### Computed volume per atom and density for crystals that contain oxygen

The following table presents calculated values of the volume per atom and density for 11 crystals that contain oxygen. The calculations were performed in UPET with PET-OMat-S. Unlike the other columns, the mean atomic mass is not calculated but is determined by the formula alone.

| crystal | structure | mean atomic mass (u) | volume per atom (Å³) | density (g/cm³) |
|---|---|---|---|---|
| Li8GeO6 | P6_3cm | 14.94 | 9.6 | 2.598 |
| YScB2O6 | R-3 | 25.15 | 11.2 | 3.742 |
| Mg2CrWO8 | Amm2 | 34.37 | 13.4 | 4.271 |
| ScGaO3 | R-3 | 32.54 | 11.0 | 4.905 |
| CrGaO3 | R32 | 33.94 | 10.2 | 5.525 |
| HfNbVMoO8 | P2 | 45.52 | 13.4 | 5.641 |
| GeSn3O8 | P-4m2 | 46.40 | 13.4 | 5.749 |
| La4N2O3 | P-6m2 | 70.18 | 18.3 | 6.365 |
| La2CdSiO6 | P4/mmm | 51.43 | 12.9 | 6.610 |
| Zr3O | R-3c | 72.42 | 18.0 | 6.671 |
| PbO2 | Pnnm | 79.73 | 14.8 | 8.925 |

The density ranges from 2.598 g/cm³ for Li8GeO6 to 8.925 g/cm³ for PbO2. Crystals with a higher density tend to have a higher mean atomic mass as well, although the relation is not strict. ScGaO3 departs from this tendency: its density is higher than that of Mg2CrWO8 (4.905 g/cm³ against 4.271 g/cm³), yet its mean atomic mass is lower (32.54 u against 34.37 u). Since density is the mean atomic mass divided by the volume per atom, heavier atoms can be offset by a larger volume. This is the case for Mg2CrWO8, whose volume per atom of 13.4 Å³ exceeds the 11.0 Å³ of ScGaO3, so that Mg2CrWO8 is the less dense crystal. Whether each of these crystals can actually be prepared is not determined by calculations of this type, and several exist only on paper.